The table lists distance to the site's neighbours and change in volume per atom for 12 point defects in crystals that contain germanium, calculated with r2SCAN in VASP 6.6.1.

```
crystal     crystal structure                      defect  mean distance to neighbours (Å)  change in volume (%)
ZrHfGe2S2                P4mm  Br-doped, cell of 24 atoms                             2.84                  1.81
W2MoSi4Ge2               Fmm2  Ti-doped, cell of 27 atoms                             2.65                  0.45
Ru2SiGe                P4/mmm                    12.5% As                             2.57                  0.93
Si2GeSn                  P3m1                    11.1% Mg                             2.57                 -0.50
Si4Ge3Sn3                 R3m                     8.33% P                             2.52                 -0.11
SiGe3                     R3m  Al-doped, cell of 28 atoms                             2.45                  0.38
GeC                      P3m1                      20% Sb                             2.44                 17.47
Ge                    diamond  Si-doped, cell of 32 atoms                             2.41                 -0.48
Si4Ge                      Cm                      25% Ga                             2.41                  0.23
Si3Ge                  P2_1/m                     12.5% P                             2.38                 -0.65
Si4Ge2SnC3               P3m1                    8.33% Ga                             2.22                  0.67
SrAlGeH                  P3m1  Hg-doped, cell of 72 atoms                             2.10                  0.63
```

- The change in volume per atom is largest for GeC with 20% Sb, at 17.47 %, and smallest for Si3Ge with 12.5% P, at -0.65 %.
- There is no evident relation between the change in volume per atom and the distance to the site's neighbours among the crystals listed.
- Separating the 8 crystals that contain silicon gives a mean change in volume per atom of 0.18 % for them and 4.86 % for the rest.